## Films with (110) faces: surface energy and mean nearest-neighbour distance

For this part of the report we calculated the surface energy and mean nearest-neighbour distance of 8 films with (110) faces using r2SCAN in VASP 6.6.1, and the results are collected in the table.

```
crystal       crystal structure    film  surface energy (J/m²)  mean nearest-neighbour distance (Å)
RbBr(110)             rock salt  12.4 Å                   0.23                               3.4003
LuAu(110)             CsCl type   7.4 Å                   1.18                               2.9627
LiHg(110)             CsCl type   9.2 Å                   0.57                               2.8222
TaVRu2(110)              P4/mmm   8.3 Å                   2.85                               2.5686
TaAsP(110)                 C2/m  12.3 Å                   1.48                               2.5362
FeSi2(110)             fluorite   5.7 Å                   1.67                               2.2730
PaYO4(110)             I4_1/amd   7.5 Å                   1.37                               2.1892
Rb2SiF6(110)              Fm-3m  12.2 Å                   0.21                               1.9680
```

The surface energy and the mean nearest-neighbour distance do not seem to be connected in any clear way here. Looking at the mean nearest-neighbour distance, the two ends are RbBr(110) (3.4003 Å) and Rb2SiF6(110) (1.9680 Å).